The table lists minimum direct gap, Debye temperature and elastic constant C44 for 9 crystals that contain barium, calculated at the AM05 level with SIESTA 5.4.2.

| crystal | structure | minimum direct gap (eV) | elastic Debye temperature (K) | C44 (GPa) |
|---|---|---|---|---|
| Ba2TaAlO6 | Fm-3m | 3.563 | 538.0 | 135.3 |
| Ba2ScTaO6 | P4/mmm | 1.139 | 525.0 | 94.9 |
| Ba2ZrHfO6 | P4/mmm | 3.399 | 506.7 | 92.2 |
| BaTiO3 | R3m | 2.747 | 474.6 | 52.6 |
| BaSnO3 | R-3 | 2.869 | 321.9 | 33.8 |
| BaO | rock salt | 2.038 | 312.2 | 38.0 |
| BaMg2Sb2 | P-3m1 | 1.580 | 251.1 | 29.3 |
| BaClF | P4/nmm | 5.814 | 247.1 | 18.9 |
| BaMg2Bi2 | P-3m1 | 0.583 | 198.6 | 25.2 |

In general, the elastic constant C44 is higher where the Debye temperature is higher. Compare BaSnO3 with BaO: the Debye temperature is 321.9 K against 312.2 K, while the elastic constant C44 is 33.8 GPa against 38.0 GPa, so the elastic constant C44 of BaSnO3 is lower despite its higher Debye temperature. Averaged over the 6 crystals that contain oxygen, the Debye temperature is 446.4 K, compared with 232.3 K for the rest.